Net spin moment per atom, degree of spin polarisation near the Fermi level and density of states near the Fermi level for crystals that contain nickel

For 12 crystals that contain nickel I ran r2SCAN calculations in the unnamed code. The table shows the resulting net spin moment per atom, degree of spin polarisation near the Fermi level and density of states near the Fermi level. Before these calculations, the geometries had already been relaxed with PBE. The mean atomic mass isn't a calculated result. It follows directly from the formula.

```
crystal	structure	net moment per atom (μB)	degree of spin polarisation (%)	mean atomic mass (u)	DOS within 0.2 eV of the Fermi level (states/eV per atom)
Sc2Ni2I3N3	P-6m2	0.3	0.3	63.0	0.285
MnAl2Ni	P4/mmm	0.7	8.6	41.9	0.476
MnNiP	P-62m	1.1	22.7	48.2	0.587
Cr3NiC4	Pmmm	0.7	42.2	32.8	0.364
CoNiGe2	Pmm2	0.2	42.2	65.7	0.325
MnNiPd2O4	C2/m	0.6	43.6	48.8	0.280
La2NiS4	I4/mmm	0.2	48.0	66.4	0.595
Fe2Ni5Cu	Pmmm	1.2	50.0	58.6	0.536
Fe2Co2Ni3Pt	P4mm	1.5	50.1	75.1	0.551
Fe2Ni5Pt	Pmmm	1.3	50.5	75.0	0.580
Fe5Ni4Pt	Pmmm	1.8	54.0	70.9	0.622
FeCoNiPd	P4mm	1.5	67.9	70.0	0.796
```

Of all the entries, FeCoNiPd comes out with the highest density of states near the Fermi level (0.796 states/eV per atom), while the lowest density of states near the Fermi level belongs to MnNiPd2O4 (0.280 states/eV per atom). In general, the density of states near the Fermi level and the degree of spin polarisation near the Fermi level go up together here. Where the density of states near the Fermi level is higher, the degree of spin polarisation near the Fermi level tends to be higher too. It doesn't hold for every pair. For MnAl2Ni I get a density of states near the Fermi level of 0.476 states/eV per atom and a degree of spin polarisation near the Fermi level of 8.6 %, for MnNiPd2O4 a density of states near the Fermi level of 0.280 states/eV per atom and a degree of spin polarisation near the Fermi level of 43.6 %, so MnAl2Ni has the higher density of states near the Fermi level but its degree of spin polarisation near the Fermi level is lower. The 5 crystals that contain iron have a mean density of states near the Fermi level of 0.617 states/eV per atom, the others one of 0.416 states/eV per atom. I find almost equal density of states near the Fermi level values for Sc2Ni2I3N3 and MnNiPd2O4, 0.285 states/eV per atom and 0.280 states/eV per atom, but a clear gap in the degree of spin polarisation near the Fermi level, 0.3 % against 43.6 %.